For 8 crystals of space group P3m1 that contain sulfur, the density and elastic constant C33 come from calculations with PET-MAD-S 1.6 in UPET 0.3.1. The table collects them.

| crystal | density (g/cm³) | C33 (GPa) |
|---|---|---|
| Cu3SeS2 | 5.1 | 133 |
| Cu2SeS | 5.3 | 131 |
| Zn6TeSe2S3 | 4.9 | 126 |
| Zn4Te2SeS | 5.3 | 109 |
| MgPb2SeS2 | 6.6 | 96 |
| Zn2Hg4Te3S3 | 6.9 | 94 |
| Cd2HgSeS2 | 5.9 | 84 |
| InAuS2 | 6.4 | 69 |

- At the top of the range in elastic constant C33 is Cu3SeS2, with 133 GPa. At the bottom is InAuS2, with 69 GPa.
- Crystals with a higher density mostly have a lower elastic constant C33.
- MgPb2SeS2 and Cd2HgSeS2 go against this. MgPb2SeS2 has a higher density (6.6 g/cm³ against 5.9 g/cm³), yet its elastic constant C33 is higher (96 GPa against 84 GPa).
- Zn2Hg4Te3S3 and InAuS2 also break the trend. Zn2Hg4Te3S3 has the higher density (6.9 g/cm³ against 6.4 g/cm³), but its elastic constant C33 is higher (94 GPa against 69 GPa).